17 yttrium-doped crystals with their substitution energy, distance to the site's neighbours and change in volume per atom, calculated with PBEsol in the unnamed code.

| crystal | crystal structure | defect | substitution energy (eV) | mean distance to neighbours (Å) | change in volume (%) |
|---|---|---|---|---|---|
| IrO2 | P4_2/mnm | Y-doped, cell of 24 atoms | −5.439 | 2.143 | 4.5 |
| KCuH3 | I4/mcm | Y-doped, cell of 40 atoms | −2.534 | 2.402 | −1.4 |
| Cu2ZnSnSe4 | I-4 | Y-doped, cell of 32 atoms | −2.411 | 2.700 | 0.7 |
| VO2 | P4_2/mnm | Y-doped, cell of 24 atoms | −1.709 | 2.183 | 5.6 |
| ThGa2 | P6/mmm | Y-doped, cell of 24 atoms | −0.130 | 3.190 | −0.7 |
| ScS | rock salt | Y-doped, cell of 54 atoms | −0.086 | 2.660 | 0.8 |
| LaAuPb | P6_3mc | Y-doped, cell of 24 atoms | 0.209 | 3.453 | −1.0 |
| CuScO2 | P6_3/mmc | Y-doped, cell of 32 atoms | 0.333 | 2.221 | 2.5 |
| Ce2ZrS6 | P-3m1 | Y-doped, cell of 36 atoms | 0.489 | 2.820 | −0.3 |
| MgVO2 | C2/m | Y-doped, cell of 32 atoms | 0.494 | 2.250 | 2.5 |
| Sc4C3 | I-43d | Y-doped, cell of 56 atoms | 0.782 | 2.366 | 1.0 |
| Hf3N4 | I-43d | Y-doped, cell of 28 atoms | 1.567 | 2.387 | 1.7 |
| ZrO2 | P4_2/nmc | Y-doped, cell of 24 atoms | 2.201 | 2.272 | 2.0 |
| ZrHf3O8 | P-42m | Y-doped, cell of 48 atoms | 2.276 | 2.235 | 0.9 |
| Zr3HfO8 | I-42m | Y-doped, cell of 48 atoms | 2.279 | 2.243 | 0.9 |
| MoO3 | P2_1/c | Y-doped, cell of 32 atoms | 2.429 | 2.189 | 8.3 |
| LiNbO3 | R3c | Y-doped, cell of 40 atoms | 3.842 | 2.213 | 2.7 |

- Change in volume per atom ranges from −1.4 % for Y-doped KCuH3 to 8.3 % for Y-doped MoO3.
- Where change in volume per atom is larger, distance to the site's neighbours is mostly smaller.
- An exception is Y-doped Ce2ZrS6: its change in volume per atom is larger than that of Y-doped KCuH3 (−0.3 % against −1.4 %), yet its distance to the site's neighbours is larger (2.820 Å against 2.402 Å).
- Mean change in volume per atom: 3.3 % for the 9 crystals that contain oxygen, 0.1 % for the rest.

Defect energies are for neutral defects, with atoms exchanged with the pure elements.